The following table gives the calculated volume per atom, Fermi velocity and minimum optical phonon frequency of 15 crystals with the antifluorite structure. The calculations were carried out with LDA in VASP 6.6.1.

\begin{tabular}{lrrr}
\hline
crystal & volume per atom (Å³) & mean Fermi velocity (×10⁵ m/s) & min. optical phonon at Γ (cm⁻¹) \\
\hline
V2Co & 13.310 & 2.352 & 224 \\
Co2Si & 11.524 & 3.070 & 244 \\
Pd2Si & 14.811 & 5.603 & 197 \\
Mg2Sb & 26.079 & 7.817 & 172 \\
Al2Ru & 16.062 & 7.832 & 269 \\
Cd2Si & 20.889 & 9.636 & 106 \\
Cd2Ge & 21.993 & 9.728 & 100 \\
Zn2Si & 15.943 & 10.209 & 136 \\
Ga2Pt & 16.936 & 10.705 & 172 \\
Al2Au & 17.702 & 10.977 & 234 \\
Hg2Sn & 26.347 & 11.068 & 64 \\
Ga2Au & 18.254 & 11.248 & 149 \\
Al2Cu & 15.287 & 11.433 & 269 \\
In2Au & 22.581 & 11.476 & 121 \\
In2Pt & 21.055 & 11.488 & 143 \\
\hline
\end{tabular}

In general, a higher minimum optical phonon frequency is accompanied by a smaller volume per atom, although the relation is not strict. Comparison of Mg2Sb with Cd2Si shows a departure from this pattern. The minimum optical phonon frequency of Mg2Sb is higher (172 cm⁻¹ compared with 106 cm⁻¹), whereas its volume per atom is larger (26.079 Å³ compared with 20.889 Å³).